The table below lists the mean nearest-neighbour distance and minimum direct gap of 13 crystals that contain caesium, all calculated with r2SCAN in the unnamed plane-wave code.

```
crystal       structure  mean nearest-neighbour distance (Å)  minimum direct gap (eV)
CsCSN              Pnma                                 1.79                      4.8
CsLiMoO4          F-43m                                 2.03                      5.1
CsLiTa2O6         Fm-3m                                 2.18                      2.6
Cs2PdC2           P-3m1                                 2.24                      1.9
Cs2SnF6           Fm-3m                                 2.26                      6.8
Cs2RbInF6         Fm-3m                                 2.39                      6.6
Cs2InAgBr6        Fm-3m                                 2.96                      0.8
Cs2InSbBr6        Fm-3m                                 3.10                      0.3
Cs2O           P6_3/mmc                                 3.11                      1.8
Cs2Pb2Br3Cl3      P-4m2                                 3.12                      2.2
Cs2Pb2I3Br3        Pmmm                                 3.28                      1.6
Cs2RbSn3I9        P-3m1                                 3.36                      0.4
Cs3Bi             Fm-3m                                 4.06                      1.2
```

On the whole, the mean nearest-neighbour distance goes down as the minimum direct gap goes up: where the minimum direct gap is larger, the mean nearest-neighbour distance tends to be smaller. The tendency does not hold everywhere. Compare Cs2SnF6 and CsCSN: the minimum direct gap is 6.8 eV for Cs2SnF6 and 4.8 eV for CsCSN, while the mean nearest-neighbour distance is 2.26 Å for Cs2SnF6 and 1.79 Å for CsCSN, so the mean nearest-neighbour distance of Cs2SnF6 is larger. A similar exception appears for Cs2RbInF6 and CsLiTa2O6. Here the minimum direct gap of Cs2RbInF6 is larger, 6.6 eV against 2.6 eV for CsLiTa2O6, but the mean nearest-neighbour distance of Cs2RbInF6 is larger: 2.39 Å compared with 2.18 Å. Of the crystals in the table, Cs3Bi has the largest mean nearest-neighbour distance, at 4.06 Å, and CsCSN has the smallest mean nearest-neighbour distance, at 1.79 Å.